Calculated values of the mean nearest-neighbour distance and transverse speed of sound are presented for 14 crystals that contain aluminium. The calculations were carried out with MACE 0.3.16 at the MACE-MPA-0 level.

| crystal | structure | mean nearest-neighbour distance (Å) | transverse speed of sound (km/s) |
|---|---|---|---|
| Zr2TaAlW4 | P4/mmm | 2.83 | 1.8 |
| Zn2AlAgTe4 | I-42m | 2.69 | 1.8 |
| AlGa2Sb3 | I-4m2 | 2.68 | 2.3 |
| Al6RhIr5 | P4/mmm | 2.60 | 3.0 |
| TiAlCu2 | P4/mmm | 2.60 | 3.0 |
| Al2NiAg | R3m | 2.59 | 2.4 |
| Al4NiRu | R-3m | 2.48 | 3.0 |
| Al8Co2NiPt | P422 | 2.46 | 3.0 |
| Al8CoNi3 | C2/m | 2.44 | 3.4 |
| AlGa2SbP2 | P3m1 | 2.43 | 2.8 |
| Y4AlN5 | C2/m | 2.33 | 4.1 |
| AlIn3N4 | R-3m | 2.26 | 3.6 |
| Al3GaP2N2 | Pm | 2.04 | 3.8 |
| ScAl3Cd2O8 | R-3m | 1.99 | 3.6 |

The largest mean nearest-neighbour distance in the table belongs to Zr2TaAlW4 (2.83 Å), and the smallest to ScAl3Cd2O8 (1.99 Å). In broad terms, the transverse speed of sound tends to be lower where the mean nearest-neighbour distance is larger. Al6RhIr5 and AlGa2SbP2 run counter to this tendency. The mean nearest-neighbour distance of Al6RhIr5 (2.60 Å) exceeds that of AlGa2SbP2 (2.43 Å), whereas the transverse speed of sound of Al6RhIr5 (3.0 km/s) is higher than that of AlGa2SbP2 (2.8 km/s). Another deviation concerns Y4AlN5 and ScAl3Cd2O8. Although the mean nearest-neighbour distance of Y4AlN5 is larger (2.33 Å versus 1.99 Å), its transverse speed of sound is higher (4.1 km/s versus 3.6 km/s).